**Net spin moment per atom and band gap across a set of crystals that contain chlorine**

The values in this table were calculated, not taken from elsewhere: net spin moment per atom and band gap for 7 crystals that contain chlorine, from LDA runs in GPAW. The structures were not relaxed in these runs, as that had already been done with r2SCAN. The mean atomic mass did not need a calculation and simply followed from the chemical formula.

```
crystal     structure  net moment per atom (μB)  band gap (eV)  mean atomic mass (u)
Tl2MoCl6        Fm-3m                       0.2            0.0                  79.7
Cs2TiPCl        P-6m2                       0.4            0.0                  76.0
CsCoCl3      P6_3/mmc                       0.6            0.0                  59.6
Rb2ZnNiCl6      P-3m1                       0.2            1.0                  50.8
KMnAgCl6         P312                       0.3            0.6                  46.1
KLiMnCl6         P312                       0.3            1.5                  34.9
Na3CrCl6        P-31c                       0.3            1.6                  33.4
```

Crystals with a larger band gap mostly had a lower mean atomic mass. This did not hold for Rb2ZnNiCl6 compared with KMnAgCl6. With a larger band gap of 1.0 eV against 0.6 eV, Rb2ZnNiCl6 still had a higher mean atomic mass, 50.8 u against 46.1 u.